## Results for crystals that contain titanium: mean nearest-neighbour distance and maximum atomic spin moment

Below are the mean nearest-neighbour distance and maximum atomic spin moment of 14 crystals that contain titanium, all calculated with PBEsol using GPAW. These results say nothing about whether every crystal here can be made. Some are known only from calculations.

```json
[
  {"crystal": "HfTi2VO8", "structure": "Pmmm", "mean nearest-neighbour distance (Å)": 1.9585, "max. spin moment of an atom (μB)": 1.0},
  {"crystal": "CaTiCl5", "structure": "C2/c", "mean nearest-neighbour distance (Å)": 2.4270, "max. spin moment of an atom (μB)": 0.8},
  {"crystal": "La3TiAl2O9", "structure": "P4/mmm", "mean nearest-neighbour distance (Å)": 2.0531, "max. spin moment of an atom (μB)": 0.4},
  {"crystal": "Ti2Cu5AgW2", "structure": "P4mm", "mean nearest-neighbour distance (Å)": 2.5823, "max. spin moment of an atom (μB)": 0.2},
  {"crystal": "ZrTiCu2", "structure": "P4mm", "mean nearest-neighbour distance (Å)": 2.6659, "max. spin moment of an atom (μB)": 0.6},
  {"crystal": "Ti2FeS4", "structure": "spinel", "mean nearest-neighbour distance (Å)": 2.2611, "max. spin moment of an atom (μB)": 2.4},
  {"crystal": "La3TiAl2O9", "structure": "Cmmm", "mean nearest-neighbour distance (Å)": 2.0413, "max. spin moment of an atom (μB)": 0.5},
  {"crystal": "Sc2TiBiO6", "structure": "R3", "mean nearest-neighbour distance (Å)": 2.0389, "max. spin moment of an atom (μB)": 0.2},
  {"crystal": "Ti2MnAl2FePd2", "structure": "P-4m2", "mean nearest-neighbour distance (Å)": 2.5923, "max. spin moment of an atom (μB)": 1.0},
  {"crystal": "Ti2CoNiO6", "structure": "R3", "mean nearest-neighbour distance (Å)": 1.9078, "max. spin moment of an atom (μB)": 2.5},
  {"crystal": "TiTaO4", "structure": "P-42_1m", "mean nearest-neighbour distance (Å)": 1.9875, "max. spin moment of an atom (μB)": 0.5},
  {"crystal": "CsTiCl3", "structure": "cubic perovskite", "mean nearest-neighbour distance (Å)": 2.7071, "max. spin moment of an atom (μB)": 1.4},
  {"crystal": "CaTi2S4", "structure": "Imma", "mean nearest-neighbour distance (Å)": 2.3889, "max. spin moment of an atom (μB)": 0.8},
  {"crystal": "TiZn2", "structure": "cubic Laves", "mean nearest-neighbour distance (Å)": 2.6262, "max. spin moment of an atom (μB)": 0.6}
]
```

Across the table, the maximum atomic spin moment and the mean nearest-neighbour distance vary without a clear pattern between them.